For 19 films with (100) faces that contain silicon, the surface energy and work function were calculated with r2SCAN using VASP 6.6.1, and the results are collected below.

| crystal | crystal structure | film | surface energy (J/m²) | work function (eV) |
|---|---|---|---|---|
| Cu2SiTe3(100) | Imm2 | 8.4 Å | 0.31 | 4.9 |
| ThAu2Si2(100) | I4/mmm | 6.5 Å | 1.24 | 4.4 |
| PtSi(100) | Pnma | 8.4 Å | 1.62 | 5.0 |
| CoNiSi2(100) | P2_1 | 4.4 Å | 1.44 | 4.8 |
| NiPdSi2(100) | P2_1 | 4.5 Å | 0.83 | 4.8 |
| ThCu2Si2(100) | I4/mmm | 4.1 Å | 1.70 | 4.0 |
| YRh2Si2(100) | I4/mmm | 4.0 Å | 2.04 | 4.3 |
| Hf2TaSi2(100) | P4/mbm | 10.2 Å | 2.80 | 4.0 |
| HfCoNiSi2(100) | P4/nmm | 7.4 Å | 2.62 | 4.6 |
| NiPdSiGe(100) | Pmn2_1 | 5.0 Å | 1.34 | 4.5 |
| PtIrSiGe(100) | Pmn2_1 | 3.6 Å | 1.23 | 4.8 |
| CoNiPdSi6(100) | Imm2 | 7.7 Å | 1.32 | 4.9 |
| ZrTiPt2Si2(100) | Pmn2_1 | 5.8 Å | 2.34 | 4.5 |
| ThPt2Si2(100) | P4/nmm | 6.4 Å | 1.57 | 4.2 |
| ThRhSi3(100) | I4mm | 8.5 Å | 1.29 | 3.9 |
| Zr2WSi2(100) | P4/mbm | 13.3 Å | 2.64 | 3.9 |
| BaSi(100) | Cmcm | 9.9 Å | 0.84 | 2.8 |
| NiRuSi2(100) | Pmn2_1 | 7.5 Å | 2.16 | 4.7 |
| CoNi2Si6(100) | Immm | 5.7 Å | 1.72 | 5.0 |

The mean work function is 4.8 eV among the 7 crystals that contain nickel and 4.2 eV among the rest. No clear trend connects work function with surface energy in this set.